Crystals of space group P4/nmm and their elastic constant C44, electron–phonon coupling constant and elastic constant C11

For 18 crystals of space group P4/nmm, the elastic constant C44, electron–phonon coupling constant and elastic constant C11 were calculated with PBEsol. The calculations were run in the unnamed code, and the results are collected in the table below.

| crystal | C44 (GPa) | electron–phonon coupling λ | C11 (GPa) |
|---|---|---|---|
| TaSiSb | 107.42 | 0.2 | 259 |
| HfTiC2 | 167.72 | 0.2 | 495 |
| VSiGe | 178.41 | 0.2 | 244 |
| TaSiP | 79.85 | 0.3 | 331 |
| TiCuW | 86.96 | 0.3 | 320 |
| ZrAg | 78.04 | 0.3 | 164 |
| YTiSn | 39.41 | 0.3 | 111 |
| ZrNiGe2 | 100.13 | 0.3 | 224 |
| TiVSi | 80.13 | 0.4 | 196 |
| NaZnGe | 22.55 | 0.4 | 62 |
| HfTiSi | 95.18 | 0.4 | 186 |
| YTiGa | 41.11 | 0.5 | 116 |
| LaMgBN | 58.13 | 0.5 | 142 |
| TaRuGe | 48.69 | 0.6 | 252 |
| ZrPtGe2 | 87.15 | 0.6 | 228 |
| TiMo2N | 99.83 | 0.7 | 449 |
| NbWC | 133.94 | 0.9 | 474 |
| HfTiN2 | 138.19 | 1.0 | 512 |

The elastic constant C11 ranges from 62 GPa for NaZnGe to 512 GPa for HfTiN2. The table shows a tendency for the elastic constant C11 to grow as the elastic constant C44 grows. The tendency does not hold for ZrNiGe2 and TaSiP: ZrNiGe2 has the higher elastic constant C44, 100.13 GPa against 79.85 GPa, but a lower elastic constant C11, 224 GPa against 331 GPa. With elastic constants C44 of 100.13 GPa and 99.83 GPa, ZrNiGe2 and TiMo2N are close in elastic constant C44. In elastic constant C11 they are far apart, at 224 GPa and 449 GPa.